Calculated mean nearest-neighbour distance and surface energy for films with (001) faces

Listed below are the mean nearest-neighbour distance and surface energy of 7 films with (001) faces, as calculated with revPBE in SIESTA.

```
crystal      crystal structure    film  mean nearest-neighbour distance (Å)  surface energy (J/m²)
NaBiO2(001)               C2/c   4.8 Å                                2.202                  0.231
AuSn4(001)                Ccce  10.0 Å                                2.875                  0.418
PdSn4(001)                Ccce   9.8 Å                                2.753                  0.574
Sr2VO4(001)             I4/mmm  19.2 Å                                2.140                  0.613
HfO2(001)               rutile   6.4 Å                                1.959                  1.385
TiO2(001)               rutile   7.4 Å                                1.888                  1.443
Ti2N(001)               rutile   6.0 Å                                1.994                  2.608
```

The surface energy and the mean nearest-neighbour distance tend to move in opposite directions: where the surface energy is higher, the mean nearest-neighbour distance is usually smaller. This does not hold for AuSn4(001) and NaBiO2(001). The surface energy of AuSn4(001) is higher (0.418 J/m² against 0.231 J/m²), but its mean nearest-neighbour distance of 2.875 Å is larger than the 2.202 Å of NaBiO2(001). The mean nearest-neighbour distance is largest for AuSn4(001) (2.875 Å) and smallest for TiO2(001) (1.888 Å).